### Results for crystals of space group Pmma: band gaps

This table gives the band gaps of 8 crystals of space group Pmma. The values are results of calculations with r2SCAN in VASP. Each structure had first been relaxed with a different method, PBE. One column differs in kind. The mean atomic mass follows from the formula and is not a calculated result.

```
crystal   band gap (eV)  mean atomic mass (u)
TiSiO4              3.7                    23
PtW                 0.0                   189
CuRh                0.0                    83
ZrSiO4              4.7                    31
HfSiO4              4.8                    45
HfRuSi2             0.0                    84
SiSn                0.0                    73
ZnCdSnO4            0.9                    51
```

On the whole, the mean atomic mass is lower where the band gap is larger. This is a tendency, not a law. Not every pair follows this. HfSiO4 has a band gap of 4.8 eV, and TiSiO4 one of 3.7 eV. The mean atomic mass of HfSiO4 is higher, however, at 45 u compared with 23 u. A single element changes in the series TiSiO4 3.7 eV, ZrSiO4 4.7 eV, HfSiO4 4.8 eV, each time to the one below it. The band gap goes up each time.